Below are 13 films that contain rubidium with their work function and density of states near the Fermi level, each calculated with PBEsol using GPAW 26.7.0.

| crystal | crystal structure | film | work function (eV) | DOS within 0.2 eV of the Fermi level (states/eV per atom) |
|---|---|---|---|---|
| Rb2SnPbTe4(100) | – | 7 Å, Rb at the surface | 1.69 | 0.689 |
| RbSn3(0001) | – | 8 Å, Rb at the surface | 2.26 | 0.401 |
| RbLi4La(11-20) | P6/mmm | 7.8 Å | 2.71 | 0.815 |
| RbBa2Sn9(0001) | – | 8 Å, Ba at the surface | 3.33 | 0.957 |
| RbLi2Sn9(0001) | – | 8 Å, Li at the surface | 3.37 | 0.351 |
| RbIn2Au4(101) | I4/mcm | 9.1 Å | 3.41 | 0.370 |
| Cs2Rb3O10(100) | – | 10 Å, Cs at the surface | 3.54 | 1.913 |
| Rb3Ba2O10(100) | – | 10 Å, Ba at the surface | 3.60 | 1.791 |
| RbO2(100) | – | 10 Å, Rb at the surface | 3.79 | 1.971 |
| RbMnTe2(100) | I-4m2 | 6.5 Å | 3.80 | 0.351 |
| Rb2WCl6(111) | Fm-3m | 5.7 Å | 3.97 | 1.293 |
| Rb3K2O10(100) | – | 10 Å, K at the surface | 4.05 | 1.987 |
| Rb2SbCl6(111) | Fm-3m | 17.5 Å | 5.23 | 0.360 |

In this table there is no clear relation between the density of states near the Fermi level and the work function. In this table, Rb2SbCl6(111) has the largest work function, at 5.23 eV, and Rb2SnPbTe4(100) the smallest, at 1.69 eV.